Crystals of three elements: elastic constant C44, transverse speed of sound, Poisson's ratio and maximum atomic spin moment

The data set covers 8 crystals of three elements. For each crystal it gives elastic constant C44, transverse speed of sound, Poisson's ratio and maximum atomic spin moment, calculated with PBEsol using the unnamed plane-wave code.

| crystal | C44 (GPa) | transverse speed of sound (km/s) | Poisson's ratio | max. spin moment of an atom (μB) |
|---|---|---|---|---|
| K6MnCl8 (Fm-3m) | 7.3 | 2.180 | 0.269 | 4.36 |
| CaMnF6 (Fm-3m) | 9.7 | 3.066 | 0.325 | 2.47 |
| Mn3ZnGe2 (P6/mmm) | 78.6 | 3.133 | 0.205 | 1.54 |
| MnCo2Sb (Heusler) | 110.1 | 2.863 | 0.313 | 3.35 |
| FeCo2Ge (Heusler) | 122.8 | 2.784 | 0.348 | 2.79 |
| Mn4Co3Pt (P4/mmm) | 129.1 | 3.191 | 0.288 | 3.29 |
| GaFeCo2 (Heusler) | 150.2 | 3.307 | 0.302 | 2.73 |
| NbCo6Mo (P4/mmm) | 158.8 | 3.515 | 0.294 | 0.95 |

A larger maximum atomic spin moment tends to go with a lower transverse speed of sound. Mn4Co3Pt and CaMnF6 run against this tendency. The maximum atomic spin moment of Mn4Co3Pt is larger, at 3.29 μB against 2.47 μB. Yet its transverse speed of sound is higher, at 3.191 km/s against 3.066 km/s. The maximum atomic spin moment ranges from 0.95 μB for NbCo6Mo to 4.36 μB for K6MnCl8.